Crystals of space group I-42d that contain selenium: Poisson's ratio, lattice parameter c and density

For 7 crystals of space group I-42d that contain selenium, we worked out the Poisson's ratio, lattice parameter c and density. The method was r2SCAN, and the program was VASP. The table shows the values.

```
crystal,Poisson's ratio,c (Å),density (g/cm³)
InCuSe2,0.33,11.675,5.68
GaCuSe2,0.30,11.099,5.54
Cd2SeS,0.37,12.010,5.14
AlCuSe2,0.31,11.040,4.77
Be2TeSe,0.21,10.823,4.70
GeSe2,0.23,9.535,4.53
Mg2TeSe,0.34,12.354,3.57
```

The Poisson's ratio is highest for Cd2SeS, at 0.37. It is lowest for Be2TeSe, at 0.21. Crystals with a larger lattice parameter c mostly have a higher Poisson's ratio as well. This is a trend, not a strict rule. An exception is GaCuSe2. Its lattice parameter c is larger than that of AlCuSe2, at 11.099 Å against 11.040 Å. Its Poisson's ratio is lower, though, at 0.30 against 0.31. In the series AlCuSe2 0.31, GaCuSe2 0.30, InCuSe2 0.33, one element moves down its group. The Poisson's ratio does not change in one direction only.